**Table of shear modulus and volume per atom for crystals of four elements**

Using SevenNet and SevenNet-l3i5, the shear modulus and volume per atom were calculated for 8 crystals of four elements, as listed in the table below.

| crystal | shear modulus (GPa) | volume per atom (Å³) |
|---|---|---|
| LuMgScGe2 (Cmmm) | 33 | 20.459 |
| AlInAg2O4 (P-1) | 40 | 13.304 |
| VCo2MoSi2 (P-4m2) | 48 | 13.820 |
| Zr2Si2SO7 (Cm) | 52 | 12.944 |
| MgSi2SnO7 (C2) | 64 | 11.638 |
| Sr2FeBiO6 (P4/mmm) | 70 | 14.055 |
| HfGe2SnO8 (P-1) | 102 | 11.163 |
| Hf2Nb2CrC5 (R3m) | 151 | 11.319 |

The shear modulus mostly falls as the volume per atom rises. Sr2FeBiO6 does not fit this tendency. Its volume per atom is larger than that of AlInAg2O4 (14.055 Å³ against 13.304 Å³), yet its shear modulus is higher (70 GPa against 40 GPa). With a volume per atom of 11.163 Å³, HfGe2SnO8 is very close to Hf2Nb2CrC5 at 11.319 Å³. In shear modulus, however, the two are well apart, at 102 GPa and 151 GPa. Hf2Nb2CrC5 has the highest shear modulus in the table, at 151 GPa, and LuMgScGe2 the lowest, at 33 GPa.